**Calculated change in volume per atom and distance to the site's neighbours of iodine-doped crystals**

This table summarises the change in volume per atom and distance to the site's neighbours of 21 iodine-doped crystals. Each value comes from a PBEsol calculation run in VASP 6.6.1.

```
crystal     crystal structure                                                               defect  change in volume (%)  mean distance to neighbours (Å)
YBi2ClO4               P4/mmm                                            I-doped, cell of 32 atoms                   2.9                           3.6091
Hg2TeS                    R3m                                            I-doped, cell of 28 atoms                   1.2                           3.0499
Mg4TeS3                  P3m1                                            I-doped, cell of 32 atoms                   0.1                           2.9979
Cs3RbBr4                Im-3m                                            I-doped, cell of 32 atoms                   1.4                           3.7369
Hg4SeS3                 P-43m                                            I-doped, cell of 32 atoms                   3.2                           3.0371
InTe                rock salt                                            I-doped, cell of 32 atoms                   1.4                           3.1964
MgCd2Te2Se               P3m1                                            I-doped, cell of 24 atoms                   2.4                           3.0070
ZnTe                   P6_422                                            I-doped, cell of 24 atoms                   1.5                           2.9278
Cd2SeS                  P-4m2                                            I-doped, cell of 24 atoms                   3.8                           2.9897
MgCo2S4                spinel                                            I-doped, cell of 28 atoms                   1.4                           2.7240
MgTe                 wurtzite                                            I-doped, cell of 36 atoms                   0.9                           2.9981
MgCdS2                 P4/mmm                                            I-doped, cell of 32 atoms                   3.3                           2.8958
Ag2Te                  P2_1/c                                            I-doped, cell of 24 atoms                   1.2                           3.0588
BeCd2Te3                 P3m1                                            I-doped, cell of 24 atoms                   3.2                           3.2887
MgZn5Te6                   Cm                                            I-doped, cell of 24 atoms                   1.7                           2.9080
Zn2TeS                   P3m1                                            I-doped, cell of 32 atoms                   1.3                           2.7974
In4SeS3                    Pm                                            I-doped, cell of 32 atoms                   0.6                           3.0265
ZnS               zinc blende                                            I-doped, cell of 32 atoms                   4.0                           2.7733
ZnHgSeS                  P3m1                                            I-doped, cell of 36 atoms                   2.6                           2.8296
NaAuTe               P6_3/mmc                                            I-doped, cell of 24 atoms                   1.0                           3.2449
MgCdTe2                  P3m1  I-doped, +1.6% biaxial strain in the (0001) plane, cell of 36 atoms                   0.4                           3.0278
```

In terms of change in volume per atom, the extremes are I-doped ZnS (4.0 %) and I-doped Mg4TeS3 (0.1 %). Sorting by distance to the site's neighbours does not bring the change in volume per atom into any recognisable order.